I ran MACE-MPA-0 calculations in MACE 0.3.16 for 11 nickel-doped crystals, and the table collects the resulting distance to the site's neighbours, change in volume per atom and substitution energy.

| crystal | crystal structure | defect | mean distance to neighbours (Å) | change in volume (%) | substitution energy (eV) |
|---|---|---|---|---|---|
| Al6CoRh2Ru3 | Cmmm | Ni-doped, cell of 48 atoms | 2.6172 | 0.15 | -0.29 |
| GaFe3 | P6_3/mmc | Ni-doped, cell of 24 atoms | 2.5834 | -0.02 | -0.22 |
| NbN | WC type | Ni-doped, cell of 36 atoms | 2.2954 | -0.63 | 3.20 |
| AlPt3 | P4/mbm | Ni-doped, cell of 32 atoms | 2.7078 | -1.00 | 0.15 |
| Al5CuWMo | P4/mmm | Ni-doped, cell of 32 atoms | 2.6705 | -0.09 | 0.10 |
| Ru | fcc | Ni-doped, cell of 27 atoms | 2.7102 | -0.71 | 0.19 |
| GaP | wurtzite | Ni-doped, cell of 36 atoms | 2.2295 | -1.22 | 0.73 |
| TaSi2 | P6_422 | Ni-doped, cell of 27 atoms | 2.8193 | -0.07 | 0.40 |
| Rh | fcc | Ni-doped, cell of 27 atoms | 2.6956 | -0.58 | 0.18 |
| NbCrP | Pnma | Ni-doped, cell of 24 atoms | 2.6624 | -0.13 | -0.29 |
| Cu2ZnSnS4 | I-4 | Ni-doped, cell of 32 atoms | 2.2339 | -1.45 | 1.06 |

As a rule of thumb, the substitution energy and the change in volume per atom pull in opposite directions here: where the substitution energy is higher, the change in volume per atom tends to be smaller. The tendency does not hold for Ni-doped TaSi2 compared with Ni-doped AlPt3. Although the substitution energy of Ni-doped TaSi2 is higher (0.40 eV against 0.15 eV), its change in volume per atom, -0.07 %, is larger than the -1.00 % of Ni-doped AlPt3. Ni-doped NbN and Ni-doped GaP also go against the trend. With 3.20 eV, the substitution energy of Ni-doped NbN is higher than the 0.73 eV of Ni-doped GaP, but its change in volume per atom is larger, at -0.63 % compared with -1.22 %.

The defects are neutral, and their energies are for atoms exchanged with the pure elements.